**Results for crystals of space group Imm2 that contain selenium: band gap, density and mean nearest-neighbour distance**

The table below gives the band gap, density and mean nearest-neighbour distance of 8 crystals of space group Imm2 that contain selenium, as calculated with WC in SIESTA 5.4.2.

| crystal | band gap (eV) | density (g/cm³) | mean nearest-neighbour distance (Å) |
|---|---|---|---|
| GeBi2Te2Se2 | 0.00 | 6.970 | 2.8085 |
| GeSb2Te2Se2 | 0.00 | 5.897 | 2.7497 |
| Sc2GeTe2Se2 | 0.26 | 5.294 | 2.7097 |
| Cd3Te2Se | 0.54 | 5.755 | 2.7022 |
| Nb2GeSe | 0.00 | 7.932 | 2.6263 |
| Ta2GeSe | 0.00 | 12.191 | 2.6103 |
| MgZn2Se3 | 1.69 | 4.470 | 2.4841 |
| Zn5TeSeS3 | 1.24 | 4.918 | 2.3770 |

The band gap and the density broadly run in opposite directions: the crystals with a larger band gap mostly have a lower density. An exception is seen with Cd3Te2Se and Sc2GeTe2Se2: Cd3Te2Se has the larger band gap (0.54 eV against 0.26 eV), yet its density (5.755 g/cm³) is higher than that of Sc2GeTe2Se2 (5.294 g/cm³). Averaged over the 5 crystals that contain germanium, the band gap comes to 0.05 eV. The other crystals give a mean of 1.16 eV. Measured band gaps are usually larger than those calculated with WC.